For 20 crystals that contain zirconium, the volume per atom and density were calculated in MACE at the MACE-MPA-0 level and are listed below.

| crystal | volume per atom (Å³) | density (g/cm³) |
|---|---|---|
| ZrPtSi2Ge2 (C2) | 16.68 | 8.095 |
| Zr2HfGeO8 (C222) | 13.73 | 5.660 |
| Zr3NbO8 (P-4m2) | 11.51 | 5.946 |
| ZrAl2PbO6 (P4/mmm) | 10.55 | 7.057 |
| ZrInN2 (P4/mmm) | 12.78 | 7.605 |
| Zr2TiSi3O12 (P2) | 16.28 | 2.871 |
| Sr2ZrTiO6 (P4/mmm) | 13.49 | 5.050 |
| ZrSe2 (I-42d) | 36.75 | 3.753 |
| ZrTi2O6 (P-3m1) | 10.11 | 5.165 |
| ZrTi3O8 (Cmmm) | 11.32 | 4.435 |
| ZrTeO5 (Amm2) | 15.06 | 4.708 |
| Zr2NbN3 (Immm) | 11.82 | 7.429 |
| ZrGe2SnO8 (P-1) | 10.40 | 6.429 |
| Sr2ZrRuO6 (C2/m) | 13.48 | 5.710 |
| ZrTiSi2 (Pm) | 16.27 | 4.982 |
| SrZrFe4 (F-43m) | 16.30 | 6.829 |
| ZrZn4As2N2 (P4/mmm) | 15.45 | 6.338 |
| ZrCoP (half-Heusler) | 15.35 | 6.529 |
| CeZr3 (Cu3Au type) | 24.44 | 7.027 |
| NaZr2BiO6 (Amm2) | 15.00 | 5.652 |

Sorting by density does not bring the volumes per atom into any recognisable pattern. Mean atomic mass divided by volume per atom gives the density. The conversion factor from u/Å³ to g/cm³ is 1.6605. For ZrAl2PbO6 and CeZr3, density is almost identical at 7.057 g/cm³ and 7.027 g/cm³, whereas volume per atom differs clearly, at 10.55 Å³ and 24.44 Å³. Of the crystals in the table, 11 contain oxygen. Their mean volume per atom is 12.81 Å³, compared with 18.43 Å³ for the remainder. The largest volume per atom in the table belongs to ZrSe2 (36.75 Å³), the smallest to ZrTi2O6 (10.11 Å³).